### Computed density of states near the Fermi level, outward shift of the neighbours and defect formation energy, point defects in crystals that contain molybdenum

Below are calculated values of density of states near the Fermi level, outward shift of the neighbours and defect formation energy for 15 point defects in crystals that contain molybdenum. All calculations used PBE in VASP.

\begin{tabular}{lrrrrr}
\hline
crystal & crystal structure & defect & DOS within 0.4 eV of the Fermi level (states/eV per atom) & mean outward shift of neighbours (Å) & defect formation energy (eV) \\
\hline
TiCo6Mo & P-6m2 & Co vacancy (site 1 of 2), cell of 23 atoms & 1.2 & -0.02 & 1.891 \\
RuMoP & P-62m & Ru-on-Mo antisite, cell of 27 atoms & 0.7 & 0.00 & -0.017 \\
TiMoC & P3m1 & Mo vacancy, cell of 26 atoms & 0.6 & 0.03 & 3.937 \\
ScTaMo4 & F-43m & Mo-on-Ta antisite, cell of 24 atoms & 0.6 & -0.01 & 0.764 \\
KAgMo2C2 & P-6m2 & Mo vacancy, cell of 23 atoms & 0.6 & 0.19 & 2.192 \\
W3MoN4 & P3m1 & Mo vacancy, cell of 31 atoms & 0.6 & 0.06 & 1.420 \\
WMoN2 & P-6m2 & Mo-on-W antisite, +1\% biaxial strain in the (0001) plane, cell of 36 atoms & 0.6 & 0.03 & -0.468 \\
TaAl6Cu2Mo2 & Cm & Cu-on-Al antisite (next to 5 Al, 3 Cu, 2 Mo and 2 Ta), cell of 33 atoms & 0.5 & -0.02 & 0.992 \\
TiMoN2 & P-3m1 & Ti-on-Mo antisite, +0.5\% biaxial strain in the (0001) plane, cell of 36 atoms & 0.4 & -0.03 & -1.825 \\
WMo3N4 & P-3m1 & N vacancy (next to 6 Mo), cell of 31 atoms & 0.4 & -0.01 & 1.129 \\
NbMoN2 & P3m1 & Mo vacancy (site 1 of 2), cell of 31 atoms & 0.4 & 0.05 & 2.232 \\
Al5CuWMo & P4/mmm & Mo-on-Cu antisite, cell of 32 atoms & 0.4 & 0.02 & 1.542 \\
Zr4MoC5 & R-3m & C vacancy (site 3 of 3), cell of 29 atoms & 0.2 & 0.19 & -0.720 \\
W2MoSi4Ge2 & Cm & W vacancy (next to 5 Ge and 5 Si), cell of 26 atoms & 0.2 & -0.05 & 2.123 \\
W2MoC3 & P-6m2 & Mo-on-W antisite, cell of 24 atoms & 0.2 & 0.00 & 0.013 \\
\hline
\end{tabular}

The defect formation energy of the Mo vacancy in KAgMo2C2, 2.192 eV, is close to that of the Mo vacancy in NbMoN2, 2.232 eV. Their outward shifts of the neighbours differ clearly: 0.19 Å against 0.05 Å. Sorting by defect formation energy gives no clear ordering of the outward shift of the neighbours. Averaged over the 4 crystals that contain carbon, the outward shift of the neighbours is 0.10 Å. Over the remaining crystals it is 0.00 Å.

Each defect is neutral, and its energy is taken with respect to the pure elements as the source or sink of atoms.